The rows hold 17 crystals that contain zinc. Their formation energies are calculated values, obtained with PBE+D3(BJ) in SIESTA. Unlike the other values, mean atomic mass is taken directly from the formula.

| crystal | structure | mean atomic mass (u) | formation energy (eV/atom) |
|---|---|---|---|
| ZnCd3Cl8 | C2/m | 57 | −1.244 |
| MgZnO2 | Ima2 | 30 | −2.055 |
| Mg2Zn2Cd2SO5 | Cm | 43 | −1.526 |
| ZnIn2Se4 | Aem2 | 87 | −0.562 |
| ZnCdHgTe3 | P3m1 | 127 | −0.193 |
| ZnHgS2 | P3m1 | 83 | −0.576 |
| ZnIn4HgS8 | F-43m | 70 | −0.787 |
| ZnBi2Se4 | R-3m | 114 | −0.433 |
| ZnS | zinc blende | 49 | −0.870 |
| ZnO | wurtzite | 41 | −1.466 |
| ZnHgSeS | P3m1 | 94 | −0.446 |
| ZnCdGeO4 | Pmma | 45 | −1.407 |
| ZnCdHgSe3 | P3m1 | 103 | −0.429 |
| MgZn3TeS3 | P3m1 | 56 | −0.824 |
| Na2Zn2SeC | P4mm | 45 | −0.062 |
| Zn4CdSe5 | I-4m2 | 77 | −0.566 |
| MgZnAsCl | P3m1 | 50 | −0.650 |

Where the mean atomic mass is higher, the formation energy is mostly higher too. One exception is ZnHgS2. Its mean atomic mass is higher than that of Na2Zn2SeC, 83 u against 45 u. Yet its formation energy is lower, −0.576 eV/atom against −0.062 eV/atom.